The values of density and volume per atom below were calculated, not measured. They cover 9 crystals of four elements and were obtained with MACE-MPA-0 in MACE. Unlike the other columns, the mean atomic mass follows from the formula and was not calculated.

| crystal | structure | density (g/cm³) | mean atomic mass (u) | volume per atom (Å³) |
|---|---|---|---|---|
| Cu2Au3Pd2Si3 | P2/m | 10.7 | 101.51 | 15.80 |
| LuYBiAs | R3m | 8.4 | 136.94 | 27.22 |
| Al2NiCuRu2 | P4mm | 8.1 | 63.06 | 12.91 |
| ZrNi2PtSi4 | Pm | 7.3 | 64.50 | 14.74 |
| SnBiSbTe4 | I-4m2 | 6.5 | 137.12 | 35.09 |
| LuYAl2O6 | P-3m1 | 5.9 | 41.38 | 11.73 |
| Al6CoCu4Ru | P2/m | 5.8 | 48.01 | 13.79 |
| HfSi2GeO8 | C222 | 5.7 | 36.27 | 10.63 |
| Al3Ga2AsN4 | Imm2 | 4.5 | 35.13 | 13.09 |

On the whole, the volume per atom follows the mean atomic mass upward. The tendency does not hold for LuYAl2O6 and Al3Ga2AsN4. LuYAl2O6 has a higher mean atomic mass (41.38 u vs. 35.13 u). Its volume per atom is nonetheless smaller (11.73 Å³ vs. 13.09 Å³). For the volume per atom, HfSi2GeO8 marks the low end of the table and SnBiSbTe4 the high end.